Values of band gaps for 11 crystals that contain indium are given below. They were calculated with PySCF at the RPBE level. The geometries used here come from a prior r2SCAN relaxation. Mean atomic mass comes from the chemical formula, not from the calculations.

```
crystal             band gap (eV)  mean atomic mass (u)
InP (zinc blende)           0.646                  72.9
InAs (zinc blende)          0.000                  94.9
Al3InAg4Te8 (C2)            0.932                 103.0
AlInAg2Te4 (I-4)            0.716                 108.5
AlIn3Ag4Te8 (C2)            0.447                 114.0
AgInTe2 (I-42d)             0.230                 119.5
In2CdTe4 (P1)               0.555                 121.8
In2CdTe4 (Ama2)             0.447                 121.8
In2CdTe4 (I-4)              1.012                 121.8
In2CdTe4 (I-42m)            0.695                 121.8
InAuSn3 (Cc)                0.000                 133.6
```

Compare AgInTe2 (mean atomic mass 119.5 u, band gap 0.230 eV) with In2CdTe4 (I-42m) (mean atomic mass 121.8 u, band gap 0.695 eV). The mean atomic masses are close, the band gaps clearly differ. In this table the mean atomic mass and the band gap show no clear relation. The 8 crystals that contain tellurium have a mean band gap of 0.629 eV. The others have a mean of 0.215 eV.